Logged here are 17 crystals that contain nitrogen with their Poisson's ratio and minimum optical phonon frequency, computed at the SevenNet-l3i5 level using SevenNet.

```
crystal,structure,Poisson's ratio,min. optical phonon at Γ (cm⁻¹)
Hf3Ge3N8,R-3m,0.2634,-32.80
TiMoCN,P4/mmm,0.3327,-30.34
Ga7As5N2,R3m,0.3409,28.47
HfWMo2N4,C2/m,0.3196,37.20
HfWN2,P-3m1,0.3627,60.17
GeSn2N4,P2_1/m,0.3508,63.11
AlGa5AsN5,Cm,0.3013,74.89
Sn3N4,I-43d,0.2896,79.01
Sc3In2N5,C2/m,0.2799,111.23
Hf2TiNbN4,I-4m2,0.3296,112.62
HfCr2CN2,I4/mmm,0.2884,112.93
Mg4Zr2SiGeN8,P1,0.3237,121.90
Y3GaN4,P-43m,0.3679,141.45
Sc2AlN3,R3,0.3257,146.18
YSc2InN4,I4/mmm,0.2626,155.57
ScAlN2,P3m1,0.3250,189.30
VCr2N3,R32,0.2872,200.70
```

No obvious pattern links the Poisson's ratio of these crystals to their minimum optical phonon frequency.

Negative frequencies in the phonon table stand for imaginary frequencies, which means the structure is not stable in this form. Not all of these crystals need exist outside calculations. Some are purely hypothetical, and these results say nothing about whether they can be made.